A table of distance to the site's neighbours and maximum atomic spin moment for point defects in crystals that contain cadmium

Here we look at 12 point defects in crystals that contain cadmium. Their distance to the site's neighbours and maximum atomic spin moment were calculated with PBEsol, using GPAW 26.7.0, and are given in the table.

| crystal | crystal structure | defect | mean distance to neighbours (Å) | max. spin moment of an atom (μB) |
|---|---|---|---|---|
| CdS | Imm2 | Mn-doped, −1% biaxial strain in the (110) plane, cell of 32 atoms | 2.3805 | 4.071 |
| NaCdO2 | R-3m | 25% Mn | 1.9210 | 2.249 |
| CdCu2SnSe4 | I-42m | V-doped, cell of 32 atoms | 2.3670 | 1.136 |
| Cr2CdS4 | spinel | Fe-doped, cell of 28 atoms | 2.3061 | 3.059 |
| MgCdTe2 | R3m | 14.3% V, +0.75% biaxial strain in the (0001) plane | 2.7074 | 2.356 |
| ZnCdCu4Sn2S8 | P-42m | V-doped, cell of 32 atoms | 2.2489 | 1.047 |
| Ba3CdF8 | Pm | K-doped, cell of 24 atoms | 2.8346 | 0.166 |
| CdAs2O6 | P-31m | Si-doped, cell of 27 atoms | 1.7950 | 0.062 |
| CdCuO2 | P3m1 | 25% Fe | 1.9890 | 3.560 |
| CdTe | zinc blende | Fe-doped, cell of 32 atoms | 2.5958 | 3.007 |
| MnCdS2 | R3m | 25% In | 2.5711 | 4.031 |
| CdI2 | – | 4.17% S, sheet | 2.5834 | 0.347 |

The largest maximum atomic spin moment we found belongs to Mn-doped CdS, at 4.071 μB. The smallest belongs to Si-doped CdAs2O6, at 0.062 μB. We looked for a link between the maximum atomic spin moment and the distance to the site's neighbours, but in this table there is no clear one. On average, the maximum atomic spin moment is 3.052 μB for the 4 crystals that contain sulfur and 1.610 μB for the rest.